Here you will find 11 gold vacancies with their outward shift of the neighbours and defect formation energy, each value calculated using PET-OMAD-S as implemented in UPET.

| crystal | crystal structure | defect | mean outward shift of neighbours (Å) | defect formation energy (eV) |
|---|---|---|---|---|
| TiAu | P4/nmm | Au vacancy, cell of 31 atoms | 0.0 | 1.963 |
| AlGa7Au4 | Amm2 | Au vacancy (next to 2 Al and 6 Ga), cell of 23 atoms | -0.2 | 1.641 |
| ScAuGe | P6_3mc | Au vacancy, cell of 35 atoms | -0.2 | 1.238 |
| Al5AuW2 | P4/mmm | Au vacancy, cell of 31 atoms | -0.1 | 1.153 |
| MgAu | CsCl type | Au vacancy, cell of 31 atoms | 0.0 | 1.080 |
| Ba2AuPtAs2 | P-6m2 | Au vacancy, cell of 23 atoms | -0.1 | 0.907 |
| CuAu2 | P-3m1 | Au vacancy, cell of 26 atoms | -0.1 | 0.796 |
| La2Au3Sb | Pmm2 | Au vacancy (next to 1 Au and 2 Sb), +1% biaxial strain in the (001) plane, cell of 23 atoms | -0.2 | 0.791 |
| Hf2Au | I4/mmm | Au vacancy, −0.75% biaxial strain in the (001) plane, cell of 26 atoms | 0.0 | 0.736 |
| NaAu2 | cubic Laves | Au vacancy, cell of 23 atoms | 0.0 | 0.543 |
| Tl2Au | I4/mcm | Au vacancy, cell of 23 atoms | -0.1 | 0.200 |

The defect formation energy spans a range from 0.200 eV for the Au vacancy in Tl2Au up to 1.963 eV for the Au vacancy in TiAu, which mark the lowest and highest values in the set. There is no clear trend linking the outward shift of the neighbours to the defect formation energy in this set.